We look at 8 crystals that contain phosphorus. Their band gaps were calculated with optB88-vdW. The code was SIESTA. The atomic positions and cells were first relaxed with PBE+D3(BJ). Unlike the other columns, the mean atomic mass is not computed. The formula gives it.

| crystal | structure | mean atomic mass (u) | band gap (eV) |
|---|---|---|---|
| GaB3PN3 | Pmm2 | 21.89 | 1.6 |
| Al2AsPO8 | P222 | 23.99 | 3.5 |
| Li2NbPS6 | R3 | 33.01 | 0.7 |
| AlGaBP3 | P6_3mc | 33.41 | 0.0 |
| SnP2S6 | R3 | 41.45 | 1.1 |
| AlInP2 | P-3m1 | 50.94 | 0.0 |
| VPBr | P3m1 | 53.94 | 0.0 |
| MoPBr | P6_3mc | 68.94 | 0.0 |

Crystals with a larger band gap mostly have a lower mean atomic mass. The tendency does not hold for Al2AsPO8 and GaB3PN3. The band gap is 3.5 eV for Al2AsPO8 and 1.6 eV for GaB3PN3. The mean atomic mass is 23.99 u for Al2AsPO8 and 21.89 u for GaB3PN3, so higher for Al2AsPO8.